### Films with (110) faces: mean nearest-neighbour distance and surface energy

Please find below the mean nearest-neighbour distance and surface energy of 12 films with (110) faces, which I calculated with MACE-MPA-0 in MACE.

```
crystal,crystal structure,film,mean nearest-neighbour distance (Å),surface energy (J/m²)
FeCo2Pt(110),Pmmm,8.4 Å,2.49,1.792
IrRu(110),P4/mmm,7.6 Å,2.59,2.825
AlNi(110),CsCl type,6.1 Å,2.46,1.539
Al2NiRh(110),P4/mmm,4.1 Å,2.47,1.720
TiCoCu2(110),P4mm,4.3 Å,2.36,1.521
Cu(110),fcc,7.5 Å,2.49,1.508
Ti3NbN4(110),P4/mmm,6.5 Å,2.08,1.186
Nb(110),bcc,7.0 Å,2.87,2.035
FeCo2Ge(110),Heusler,6.0 Å,2.44,1.695
Mo(110),bcc,15.5 Å,2.70,2.756
ZrHfC2(110),P4/mmm,4.6 Å,2.23,2.030
TaNO(110),C2/m,7.4 Å,1.92,0.779
```

The surface energy ranges from 0.779 J/m² for TaNO(110) to 2.825 J/m² for IrRu(110). The surface energy and the mean nearest-neighbour distance tend to rise together: crystals with a higher surface energy mostly show a larger mean nearest-neighbour distance. This does not hold for ZrHfC2(110) and Cu(110). The surface energy of ZrHfC2(110) is higher, at 2.030 J/m² against 1.508 J/m², but its mean nearest-neighbour distance is smaller, at 2.23 Å against 2.49 Å. Although the surface energy of Nb(110) and that of ZrHfC2(110) are almost equal, at 2.035 J/m² and 2.030 J/m², their mean nearest-neighbour distance differs clearly: 2.87 Å against 2.23 Å.